### Calculated in-plane Young's modulus and mean nearest-neighbour distance for sheets that contain selenium

We calculated in-plane Young's modulus and mean nearest-neighbour distance for 8 sheets that contain selenium. The method was PET-OMat-S+D3(BJ), and the program was UPET.

| crystal | in-plane Young's modulus (N/m) | mean nearest-neighbour distance (Å) |
|---|---|---|
| In6TeSe3S2 | 46.01 | 2.6320 |
| In2SeS | 47.33 | 2.6014 |
| SnSeS | 60.37 | 2.6296 |
| PtSeS | 60.37 | 2.4429 |
| Ga6TeSe3S2 | 67.30 | 2.4440 |
| Ga2SeS | 72.20 | 2.4124 |
| Al2SeS | 74.42 | 2.3872 |
| WSeS | 89.68 | 2.4552 |

The highest in-plane Young's modulus belongs to WSeS. The lowest belongs to In6TeSe3S2. Where the in-plane Young's modulus is higher, the mean nearest-neighbour distance is usually smaller. WSeS and PtSeS go against the tendency. The in-plane Young's modulus is higher for WSeS, at 89.68 N/m against 60.37 N/m. Its mean nearest-neighbour distance is still larger, at 2.4552 Å against 2.4429 Å.